This data set lists the maximum zone-centre phonon frequency without LO shift and lattice parameter a of 7 crystals of space group P-3m1, all calculated with rev-vdW-DF2 in CP2K.

| crystal | max. phonon at Γ, no LO shift (cm⁻¹) | a (Å) |
|---|---|---|
| Cd3Pd2 | 177 | 4.57 |
| Ba2Bi2Se5 | 168 | 4.45 |
| Pt2SnS6 | 345 | 3.63 |
| Hf3Se2S4 | 323 | 3.66 |
| PtSnSe2S2 | 312 | 3.73 |
| Sr2Bi2Se5 | 189 | 4.33 |
| Sc4GeTe7 | 253 | 4.15 |

A larger lattice parameter a mostly goes together with a lower maximum zone-centre phonon frequency without LO shift in this set, with some exceptions. One departure from this trend is Cd3Pd2: its lattice parameter a of 4.57 Å is larger than that of Ba2Bi2Se5 (4.45 Å), yet its maximum zone-centre phonon frequency without LO shift, 177 cm⁻¹, is higher than the 168 cm⁻¹ of Ba2Bi2Se5.